### A table of mean nearest-neighbour distance, surface energy and band gap for films with (001) faces

Here we have 7 films with (001) faces, and for each one the mean nearest-neighbour distance, surface energy and band gap were calculated with vdW-DF-cx, using SIESTA.

| crystal | crystal structure | film | mean nearest-neighbour distance (Å) | surface energy (J/m²) | band gap (eV) |
|---|---|---|---|---|---|
| NaCl(001) | rock salt | 14.0 Å | 2.821 | 0.3 | 5.3 |
| MgO(001) | rock salt | 8.4 Å | 2.123 | 1.3 | 3.8 |
| Ba2SnO4(001) | I4/mmm | 13.3 Å | 2.270 | 0.7 | 2.4 |
| SnO2(001) | rutile | 8.0 Å | 2.044 | 2.1 | 0.3 |
| Al4Ni3(001) | C2/m | 9.1 Å | 2.399 | 1.9 | 0.0 |
| AlAu2(001) | I4/mmm | 17.5 Å | 2.744 | 1.8 | 0.0 |
| Pd(001) | fcc | 11.7 Å | 2.735 | 2.1 | 0.0 |

On the whole, the larger the band gap, the lower the surface energy, as a rule rather than without fail. The tendency does not hold for every pair. SnO2(001) has the larger band gap (0.3 eV against 0.0 eV for AlAu2(001)), yet its surface energy of 2.1 J/m² is higher than that of AlAu2(001), at 1.8 J/m².